### Computed change in volume per atom and distance to the site's neighbours for point defects in crystals that contain vanadium

For 9 point defects in crystals that contain vanadium, the table gives the change in volume per atom and distance to the site's neighbours as calculated with PBEsol in the unnamed code.

```
crystal  crystal structure                                             defect  change in volume (%)  mean distance to neighbours (Å)
V3Si              P4_2/mmc  8.33% Ta, +1.5% biaxial strain in the (001) plane                 1.843                           2.7553
V3Ir                 Pm-3n                         Pt-doped, cell of 32 atoms                 0.230                           2.6632
V7Co                 Im-3m                         Zr-doped, cell of 32 atoms                 1.951                           2.6197
VFeBi         half-Heusler                          W-doped, cell of 24 atoms                 0.707                           2.5129
Ta2VO6            P4_2/mnm                         In-doped, cell of 36 atoms                 1.458                           2.1475
VO2                 rutile                                            12.5% F                 2.663                           2.0950
CaV2O6                C2/m                         Ta-doped, cell of 27 atoms                 2.736                           1.9280
CaV2O5                Pmmn                                             25% Nb                 2.439                           1.7889
VAg3O4                C2/c                          N-doped, cell of 32 atoms                -0.797                           1.7724
```

V3Si with 8.33% Ta has the largest distance to the site's neighbours in the table (2.7553 Å), and N-doped VAg3O4 has the smallest distance to the site's neighbours (1.7724 Å). The change in volume per atom and the distance to the site's neighbours show no clear relation in this table. Crystals that contain oxygen, 5 in number, reach a mean distance to the site's neighbours of 1.9464 Å, while the others reach 2.6378 Å.